Mean nearest-neighbour distance, density of states near the Fermi level and density of crystals that contain gold from calculation

The following table reports calculated mean nearest-neighbour distance, density of states near the Fermi level and density for 11 crystals that contain gold, obtained with TPSS in VASP 6.6.1. The column for the mean atomic mass contains values derived from the chemical formulae, not from the calculations.

\begin{tabular}{lrrrrr}
\hline
crystal & structure & mean atomic mass (u) & mean nearest-neighbour distance (Å) & DOS within 0.2 eV of the Fermi level (states/eV per atom) & density (g/cm³) \\
\hline
BeAu & P2\_13 & 102.99 & 2.51 & 0.2 & 13.23 \\
NiAu & CsCl type & 127.83 & 2.62 & 1.3 & 15.27 \\
LiGaAuPt & F-43m & 117.18 & 2.71 & 0.3 & 12.73 \\
AuPt & CsCl type & 196.03 & 2.77 & 0.8 & 19.84 \\
TiAu & CsCl type & 122.42 & 2.82 & 1.0 & 11.82 \\
InAuTeSe & P4mm & 129.59 & 2.82 & 0.4 & 8.69 \\
AuPt & R-3m & 196.03 & 2.83 & 0.6 & 19.97 \\
In4Au3Sn2 & P-3m1 & 143.07 & 2.87 & 0.4 & 9.67 \\
InAu3 & Fm-3m & 176.43 & 2.88 & 0.3 & 15.89 \\
Au3Sn & Fm-3m & 177.41 & 2.92 & 0.2 & 15.39 \\
Au2Bi & cubic Laves & 200.97 & 2.99 & 0.2 & 15.58 \\
\hline
\end{tabular}

Among the crystals considered, Au2Bi has the largest mean nearest-neighbour distance (2.99 Å), whereas BeAu has the smallest mean nearest-neighbour distance (2.51 Å). The mean atomic mass and the mean nearest-neighbour distance are positively correlated: where the mean atomic mass is higher, the mean nearest-neighbour distance is usually larger too.

For AuPt (CsCl type) and In4Au3Sn2 the trend is reversed: AuPt (CsCl type) has the higher mean atomic mass of the two (196.03 u against 143.07 u), while its mean nearest-neighbour distance is smaller (2.77 Å against 2.87 Å). The same kind of exception also holds for AuPt (R-3m) and InAu3, where the mean atomic mass of AuPt (R-3m) (196.03 u) is higher than that of InAu3 (176.43 u), although the mean nearest-neighbour distance of AuPt (R-3m) (2.83 Å) is smaller than the 2.88 Å of InAu3.